Table of maximum zone-centre phonon frequencies without LO shift for crystals that contain oxygen

Here are 17 crystals that contain oxygen. The columns show maximum zone-centre phonon frequencies without LO shift. These are calculated values. The method is LDA, and the program is CP2K. The mean atomic mass is known from the formula alone. The calculations do not produce it.

\begin{tabular}{lrr}
\hline
crystal & max. phonon at Γ, no LO shift (cm⁻¹) & mean atomic mass (u) \\
\hline
ZnO (zinc blende) & 403 & 40.7 \\
SiO2 (rutile) & 943 & 20.0 \\
ScInO3 (P6\_3/mmc) & 661 & 41.6 \\
ZrTiSn2O6 (P4mm) & 845 & 47.3 \\
CdO (zinc blende) & 354 & 64.2 \\
TiO2 (P6\_222) & 1010 & 26.6 \\
LaAgO2 (R-3m) & 606 & 69.7 \\
LaYO3 (P3m1) & 512 & 55.2 \\
NiO (P4\_2/mmc) & 695 & 37.3 \\
SiCO4 (F-43m) & 1318 & 17.3 \\
ZrSiO4 (F-43m) & 1062 & 30.6 \\
CdNiO4 (Imma) & 831 & 39.2 \\
Al2SeO2 (I4/mmm) & 738 & 33.0 \\
TiO2 (C222\_1) & 1037 & 26.6 \\
SnO2 (rutile) & 749 & 50.2 \\
ScAlBi2O6 (P-6m2) & 804 & 58.6 \\
ZrO (rock salt) & 420 & 53.6 \\
\hline
\end{tabular}

A higher maximum zone-centre phonon frequency without LO shift mostly goes with a lower mean atomic mass. The link is not strict. Not every pair fits. ScAlBi2O6 has the higher maximum zone-centre phonon frequency without LO shift, 804 cm⁻¹ compared with 403 cm⁻¹ for ZnO. Its mean atomic mass, 58.6 u, is higher than the 40.7 u of ZnO. 3 of the crystals contain silicon. Their mean maximum zone-centre phonon frequency without LO shift is 1108 cm⁻¹. For the others it is 690 cm⁻¹.